The following table gives calculated values for the mean nearest-neighbour distance and formation energy of 10 crystals that contain zinc. All values come from PET-OMat-S calculations performed in UPET 0.3.1.

```
crystal                mean nearest-neighbour distance (Å)  formation energy (eV/atom)
Zn5Te2S3 (I-4m2)                                     2.469                       -0.63
Ti3Zn (Cu3Au type)                                   2.842                       -0.12
ZnCdHg2S4 (P3m1)                                     2.498                       -0.40
Nb4ZnAl6Ag2Si3 (Pmm2)                                2.654                       -0.27
ZnSnTeSe (Pm)                                        2.571                       -0.35
Zn3Te2Se (C222)                                      2.625                       -0.39
Mn2ZnAl4Ni (Pmmm)                                    2.590                       -0.30
ZnBePbSe3 (P3m1)                                     2.446                       -0.52
Zn7Se3S4 (R3m)                                       2.390                       -0.76
ZnHgSnTe3 (Imm2)                                     2.836                       -0.20
```

The extremes of the mean nearest-neighbour distance in this set are Ti3Zn, at 2.842 Å, and Zn7Se3S4, at 2.390 Å, the former being the largest and the latter the smallest. As a rule, those crystals whose mean nearest-neighbour distance is larger also have a formation energy that is higher. An exception is Zn5Te2S3 compared with ZnBePbSe3. Its mean nearest-neighbour distance is larger: 2.469 Å versus 2.446 Å. Its formation energy is lower: -0.63 eV/atom versus -0.52 eV/atom.